Here we collect 6 point defects in crystals that contain aluminium together with their gap between filled and empty levels and maximum atomic spin moment. Every value was calculated with optB88-vdW, using VASP 6.6.1. We did not relax the structures with the same method: that step had already been done with r2SCAN.

| crystal | crystal structure | defect | gap between filled and empty levels (eV) | max. spin moment of an atom (μB) |
|---|---|---|---|---|
| GaAlN2 | Cm | Al interstitial, cell of 37 atoms | 0.24 | 0.2 |
| ScAlO3 | R3c | 25% Zr | 0.00 | 0.4 |
| AlGa2N3 | Imm2 | Ti-doped, cell of 30 atoms | 0.00 | 0.7 |
| LaYAl2O6 | R32 | Zr-doped, cell of 40 atoms | 0.00 | 0.6 |
| AlN | zinc blende | Al vacancy, cell of 53 atoms | 0.12 | 0.4 |
| Sc2AlGaO6 | Cm | 25% Mg | 0.11 | 0.5 |

On the whole, the maximum atomic spin moment is smaller where the gap between filled and empty levels is larger, although this is a tendency and not a strict rule. Sc2AlGaO6 with 25% Mg and ScAlO3 with 25% Zr go against this. Although Sc2AlGaO6 with 25% Mg has the larger gap between filled and empty levels of the two (0.11 eV and 0.00 eV), its maximum atomic spin moment of 0.5 μB is larger than the 0.4 μB of ScAlO3 with 25% Zr.